**Calculated maximum zone-centre phonon frequency without LO shift, Young's modulus and bulk modulus of crystals of three elements**

Calculations with MACE-MPA-0 in MACE provide the maximum zone-centre phonon frequency without LO shift, Young's modulus and bulk modulus of 13 crystals of three elements, which are set out in the table below.

```
crystal,"max. phonon at Γ, no LO shift (cm⁻¹)",Young's modulus (GPa),bulk modulus (GPa)
Fe2CoPt (P-6m2),208.12,128.7,167.46
ZrZn2Al (P4/mmm),284.33,192.3,120.35
HfWO5 (C2),922.11,165.2,120.98
RuTeSe (Pmn2_1),239.76,176.1,136.44
In7Sb4P3 (Imm2),288.83,51.8,49.10
In2Cd2O5 (P6_3/mmc),546.29,71.7,116.52
ErAlAu (half-Heusler),197.97,52.5,68.17
Mn4TeSe3 (Pmm2),174.10,62.7,49.15
CrWB8 (C2/m),855.61,529.7,304.44
Ca3ZnO4 (Pm-3m),398.32,173.1,111.12
Ta5Nb2Ru7 (P4/mmm),173.65,168.2,206.35
AlCuAg (I4mm),230.36,62.7,98.46
Sc3BBi (Pm-3m),356.01,119.6,65.20
```

The highest bulk modulus in the table is found for CrWB8, namely 304.44 GPa, and the lowest for In7Sb4P3, namely 49.10 GPa. On the whole, crystals with a higher Young's modulus also tend to have a higher bulk modulus, although the tendency is not without exceptions. The comparison between ZrZn2Al and Fe2CoPt does not fit this picture. The Young's modulus of ZrZn2Al is 192.3 GPa, higher than the 128.7 GPa of Fe2CoPt, but the bulk modulus of ZrZn2Al is lower, at 120.35 GPa compared with 167.46 GPa. A further exception is found for RuTeSe and Ta5Nb2Ru7. Of the two, RuTeSe has the higher Young's modulus (176.1 GPa against 168.2 GPa), yet its bulk modulus of 136.44 GPa is lower than the 206.35 GPa of Ta5Nb2Ru7.